## Density of states near the Fermi level and work function of films that contain titanium

Using SIESTA 5.4.2 at the BLYP level, we obtained the density of states near the Fermi level and work function of 12 films that contain titanium, as listed below. Structural relaxation had been carried out beforehand with PBEsol.

| crystal | crystal structure | film | DOS within 0.2 eV of the Fermi level (states/eV per atom) | work function (eV) |
|---|---|---|---|---|
| TiCu2Au(110) | P4/mmm | 4.5 Å | 0.914 | 3.8 |
| HfTi2(100) | C2/m | 7.3 Å | 1.753 | 3.5 |
| TiFeSb(110) | half-Heusler | 6.2 Å | 0.808 | 3.5 |
| TiGe2(100) | Fddd | 5.0 Å | 0.764 | 3.4 |
| TiSi(001) | Pnma | 9.9 Å | 0.852 | 3.4 |
| HfTi2N3(10-10) | P-3m1 | 5.3 Å | 0.519 | 3.4 |
| ZrTiSi2(010) | P2_1/m | 3.7 Å | 0.739 | 3.4 |
| Ti2O3(10-11) | R-3c | 6.3 Å | 0.400 | 3.3 |
| Ti4C3N(11-20) | R-3m | 4.5 Å | 0.505 | 3.3 |
| ZrTi4N5(100) | C2/m | 17.5 Å | 0.401 | 3.2 |
| TiNbO4(100) | I-4m2 | 5.9 Å | 0.376 | 3.2 |
| ZrTiN2(110) | P4/mmm | 6.6 Å | 0.426 | 2.0 |

A larger work function is, for most entries, accompanied by a higher density of states near the Fermi level. One departure from this trend involves Ti2O3(10-11) and ZrTiN2(110): although the work function of Ti2O3(10-11) is larger (3.3 eV versus 2.0 eV), its density of states near the Fermi level, 0.400 states/eV per atom, is lower than that of ZrTiN2(110), 0.426 states/eV per atom. Of all entries, HfTi2(100) has the highest density of states near the Fermi level (1.753 states/eV per atom) and TiNbO4(100) the lowest (0.376 states/eV per atom).